### Density, band gap and mean nearest-neighbour distance for crystals that contain aluminium

The table below gives calculated density, band gap and mean nearest-neighbour distance for 10 crystals that contain aluminium, obtained with SOGGA11 as implemented in VASP.

| crystal | structure | density (g/cm³) | band gap (eV) | mean nearest-neighbour distance (Å) |
|---|---|---|---|---|
| BaAl2O4 | P6_322 | 3.860 | 5.1 | 1.93 |
| Ba2Al3GaO8 | P3 | 4.091 | 4.7 | 1.94 |
| BaAlGaO4 | P6_3 | 4.308 | 4.5 | 1.95 |
| CaAlPO | P6_3mc | 2.601 | 2.3 | 2.06 |
| Mg2AlAgS4 | I-42m | 2.866 | 2.3 | 2.36 |
| Mg2AlAgS4 | I-4 | 2.864 | 2.3 | 2.36 |
| Ga3AlAs4 | Amm2 | 4.875 | 0.9 | 2.45 |
| VAl2Mo5 | P-4m2 | 8.097 | 0.0 | 2.53 |
| Al2Mo3 | P4/mbm | 7.421 | 0.0 | 2.54 |
| Al2WMo5 | P-4m2 | 9.790 | 0.0 | 2.55 |

On the whole, band gap and mean nearest-neighbour distance move in opposite directions: where the band gap is larger, the mean nearest-neighbour distance tends to be smaller. The largest mean nearest-neighbour distance in the table belongs to Al2WMo5 (2.55 Å), and the smallest to BaAl2O4 (1.93 Å).